Here is a table of 15 films with (110) faces that contain copper with their work function and mean nearest-neighbour distance, all calculated with PBEsol in Quantum ESPRESSO.

```
crystal          crystal structure                     film  work function (eV)  mean nearest-neighbour distance (Å)
Nb2CuRh(110)                     –   8 Å, Cu at the surface                4.12                                2.641
AlCu(110)                   P4/mmm                   15.8 Å                4.58                                2.567
AlNiCuAg(110)                 P4mm                    6.2 Å                4.63                                2.455
ZnCu2Hg(110)                  Pmmm                    4.3 Å                4.50                                2.583
Cu(110)                          –  10 Å, Cu at the surface                4.59                                2.474
NiCu(110)                   P4/mmm                   14.0 Å                5.00                                2.447
TiNbCu2(110)                  P4mm                    6.6 Å                4.47                                2.527
ZnAlGa2Cu2(110)                  –   8 Å, Zn at the surface                4.37                                2.443
Al4Cu3Sn2(110)                   –  12 Å, Sn at the surface                4.41                                2.482
AlGa2InCu2(110)                  –   8 Å, In at the surface                4.49                                2.490
ScInCu2(110)               Heusler                    6.7 Å                4.18                                2.703
NiCu5(110)                  P4/mmm                    7.1 Å                4.77                                2.454
NiCu3(110)                       –  10 Å, Ni at the surface                4.65                                2.427
AlCoCuW(110)                  P4mm                    7.9 Å                4.63                                2.441
Al5Cu7Sn2(110)                   –  14 Å, Sn at the surface                3.99                                2.550
```

- The largest work function in the table belongs to NiCu(110) (5.00 eV), and the smallest to Al5Cu7Sn2(110) (3.99 eV).
- On the whole, the mean nearest-neighbour distance goes down as the work function goes up: where the work function is larger, the mean nearest-neighbour distance is usually smaller.
- AlCu(110) goes against this. Its work function is larger than that of ZnAlGa2Cu2(110) (4.58 eV against 4.37 eV), yet its mean nearest-neighbour distance is larger (2.567 Å against 2.443 Å).
- ZnCu2Hg(110) and Al4Cu3Sn2(110) are another exception: ZnCu2Hg(110) has the larger work function of the two (4.50 eV against 4.41 eV), yet its mean nearest-neighbour distance is larger, at 2.583 Å compared with 2.482 Å for Al4Cu3Sn2(110).
- The mean work function is 4.76 eV for the 4 crystals that contain nickel and 4.39 eV for all the others.